Calculated band gaps for crystals that contain gallium

The table below lists the band gaps of 9 crystals that contain gallium, calculated with rSCAN in VASP. All structures had been relaxed with r2SCAN before these calculations were made. The mean atomic mass follows from the formula alone and is not computed.

| crystal | mean atomic mass (u) | band gap (eV) |
|---|---|---|
| GaIn3Sb3P (Amm2) | 101.3 | 0.000 |
| GaCuHg2S4 (Ama2) | 82.8 | 0.000 |
| Al2GaIn5Sb2P6 (Pm) | 70.4 | 0.000 |
| GaAgSe2 (P-4m2) | 83.9 | 0.306 |
| AlGa3Sb4 (P3m1) | 90.4 | 0.409 |
| GaAs (wurtzite) | 72.3 | 0.900 |
| GaN (wurtzite) | 41.9 | 2.317 |
| Ga3AlN4 (P3m1) | 36.5 | 2.780 |
| GaAl3N4 (Pmm2) | 25.8 | 3.125 |

The band gap and the mean atomic mass tend to run in opposite directions: where the band gap is larger, the mean atomic mass is usually lower. The trend does not hold for every pair. AlGa3Sb4 has the larger band gap (0.409 eV against 0.000 eV), yet its mean atomic mass is higher than that of Al2GaIn5Sb2P6 (90.4 u against 70.4 u). The 3 crystals that contain nitrogen have a mean band gap of 2.741 eV. The others have a mean of 0.269 eV.